Lattice parameter a, formation energy and minimum direct gap for crystals of space group P2_1/c that contain nitrogen

This page gathers lattice parameter a, formation energy and minimum direct gap for 6 crystals of space group P2_1/c that contain nitrogen. None of these numbers are measured. They come from PBEsol calculations run in VASP. The mean atomic mass in the table is not a calculated result. It follows directly from the formula.

| crystal | a (Å) | formation energy (eV/atom) | mean atomic mass (u) | minimum direct gap (eV) |
|---|---|---|---|---|
| BeAgN | 4.83 | -0.2228 | 43.63 | 1.310 |
| BeCuN | 4.63 | -0.4074 | 28.86 | 1.026 |
| Zn3N2O8 | 4.63 | -0.6647 | 27.09 | 3.481 |
| LiBeN | 4.52 | -0.9466 | 9.99 | 2.822 |
| NbNO | 4.95 | -1.9246 | 40.97 | 1.696 |
| TaNO | 4.96 | -2.0672 | 70.32 | 2.082 |

The lattice parameter a ranges from 4.52 Å for LiBeN up to 4.96 Å for TaNO. If you compare pairs of crystals, the one with the higher mean atomic mass mostly also has the larger lattice parameter a. Compare BeAgN with NbNO: BeAgN has a higher mean atomic mass (43.63 u versus 40.97 u), and still its lattice parameter a of 4.83 Å is smaller than the 4.95 Å of NbNO. The mean lattice parameter a is 4.85 Å for the 3 crystals that contain oxygen and 4.66 Å for all others.